Notes on elastic constant C44, longitudinal speed of sound and elastic constant C12 of crystals of space group P4/mmm that contain oxygen

I used SevenNet 0.13.0 with SevenNet-0 to calculate the elastic constant C44, longitudinal speed of sound and elastic constant C12 of the 12 crystals of space group P4/mmm that contain oxygen in this table.

| crystal | C44 (GPa) | longitudinal speed of sound (km/s) | C12 (GPa) |
|---|---|---|---|
| NaInO | 21.3 | 4.0 | 26.88 |
| LuAl2BiO6 | 111.8 | 6.5 | 155.28 |
| Sr2NbAlO6 | 95.7 | 7.5 | 96.86 |
| Ba3Zr2HfO9 | 83.7 | 6.4 | 87.29 |
| Ba2Hf3PbO9 | 79.7 | 5.7 | 94.63 |
| LaGa2BiO6 | 85.5 | 5.9 | 127.00 |
| WMoO6 | 57.0 | 8.2 | 46.54 |
| K2NbBiO6 | 61.6 | 6.2 | 36.41 |
| Ba3Zr2NbO9 | 70.0 | 6.5 | 86.89 |
| Rb2Sn2O5 | 32.5 | 4.9 | 109.61 |
| SrSn2PbO6 | 70.3 | 5.8 | 82.10 |
| Ca2SO | 40.9 | 6.8 | 44.74 |

The elastic constant C44 ranges from 21.3 GPa for NaInO to 111.8 GPa for LuAl2BiO6. On the whole, the elastic constant C12 is higher where the elastic constant C44 is higher. One pair that does not fit is SrSn2PbO6 (elastic constant C44 70.3 GPa, elastic constant C12 82.10 GPa) and Rb2Sn2O5 (elastic constant C44 32.5 GPa, elastic constant C12 109.61 GPa). The elastic constant C44 of SrSn2PbO6 is higher, and still its elastic constant C12 is lower. Averaged over the 3 crystals that contain bismuth, the elastic constant C44 is 86.3 GPa. For the rest it is 61.2 GPa.